Computed mean nearest-neighbour distance and surface energy for films that contain gallium

For 18 films that contain gallium, the table lists mean nearest-neighbour distance and surface energy. These are calculated values, obtained with PET-OMAD-S in UPET 0.3.1.

```
crystal           crystal structure    film  mean nearest-neighbour distance (Å)  surface energy (J/m²)
Ga2InSbP2(11-20)               P3m1   8.1 Å                               2.4392                    0.5
Al2GaInN4(100)                  I-4  11.3 Å                               1.8813                    2.5
LiMg2Ga(110)                Heusler   6.9 Å                               2.8402                    0.6
Li2Ga(010)                     Cmcm  14.0 Å                               2.6728                    1.2
AlGa4InAs6(010)                  Cm  18.2 Å                               2.4579                    0.6
Al2Ga(001)                     Immm  17.4 Å                               2.8152                    1.0
GaP(110)                zinc blende   7.8 Å                               2.3277                    0.9
BaSrAlGa3(11-20)               P3m1   4.4 Å                               2.7459                    0.8
Al2GaP2N(11-20)                P3m1   5.5 Å                               2.0987                    0.8
Ga2InP3(10-10)               P6_3mc  10.2 Å                               2.3653                    0.6
CaGaPt(010)                    Pnma   6.6 Å                               2.6467                    1.0
AlGa4SbAs4(010)                  Cm   6.1 Å                               2.4644                    0.6
Li3Ga2(11-20)                  R-3m   8.7 Å                               2.6227                    0.7
YGa3(111)                Cu3Au type  12.2 Å                               2.9078                    1.0
Ga3As2P(100)                  I-4m2   8.0 Å                               2.3876                    0.7
Ga2AsP(11-20)                   R3m   7.8 Å                               2.3614                    0.7
GaAs(11-20)                wurtzite  12.0 Å                               2.4330                    0.6
Ga2O3(100)                     C2/m  12.1 Å                               1.8667                    0.5
```

YGa3(111) has the largest mean nearest-neighbour distance in the table, at 2.9078 Å, and Ga2O3(100) the smallest, at 1.8667 Å. The surface energy and the mean nearest-neighbour distance seem to vary quite independently of each other in these crystals.